**Results for crystals of space group P4/mmm: mean nearest-neighbour distance, minimum optical phonon frequency, maximum zone-centre phonon frequency without LO shift and minimum direct gap**

The mean nearest-neighbour distance, minimum optical phonon frequency, maximum zone-centre phonon frequency without LO shift and minimum direct gap of 18 crystals of space group P4/mmm were computed with PBE. The unnamed code was used for all runs, and the table shows the results.

```
crystal,mean nearest-neighbour distance (Å),min. optical phonon at Γ (cm⁻¹),"max. phonon at Γ, no LO shift (cm⁻¹)",minimum direct gap (eV)
Cs2SnPbI6,3.42,-41.86,107.43,0.9
K2SnPbBr6,3.18,-52.25,150.94,1.0
ZrHfSn2O6,2.25,-172.18,737.72,1.8
Sc3InN4,2.24,117.97,599.33,0.4
SrCa2Zr3O9,2.24,-160.56,793.22,3.6
ZrHfGe2O6,2.23,-228.12,780.18,1.4
Sc3GaN4,2.19,-60.28,658.75,0.3
Ba3Ti2SnO9,2.18,-273.88,665.09,2.0
Ti2SnPb3O9,2.15,-210.17,725.37,1.8
Sr3HfTi2O9,2.14,-216.15,759.30,2.0
Sr3Ti2SnO9,2.14,-186.41,760.50,2.3
Ba2NaLaTi4O12,2.13,-180.51,784.21,1.8
Ti2Ge3SnO9,2.10,-239.75,821.37,2.1
TaAlSn2O6,2.08,-142.62,711.09,1.3
Ca2GaSbO6,2.08,-69.35,771.08,1.7
Ca2TaAlO6,2.05,-70.74,787.39,2.4
NaMg2Ta3O10,2.05,-175.60,887.44,2.2
Na2Si2O5,1.89,73.82,966.85,2.7
```

Crystals with a higher maximum zone-centre phonon frequency without LO shift mostly have a larger minimum direct gap as well. ZrHfGe2O6 and Ba3Ti2SnO9 break the tendency. With 780.18 cm⁻¹, ZrHfGe2O6 has a higher maximum zone-centre phonon frequency without LO shift than Ba3Ti2SnO9, which has 665.09 cm⁻¹. Yet the minimum direct gap of ZrHfGe2O6, 1.4 eV, is smaller than that of Ba3Ti2SnO9, 2.0 eV. The maximum zone-centre phonon frequency without LO shift is highest for Na2Si2O5 (966.85 cm⁻¹) and lowest for Cs2SnPbI6 (107.43 cm⁻¹). The mean maximum zone-centre phonon frequency without LO shift is 327.91 cm⁻¹ for the 3 crystals that contain lead, and 765.57 cm⁻¹ for the others.

Some phonon frequencies in the table may be negative. These are imaginary frequencies, and they mean the structure is not stable in this form.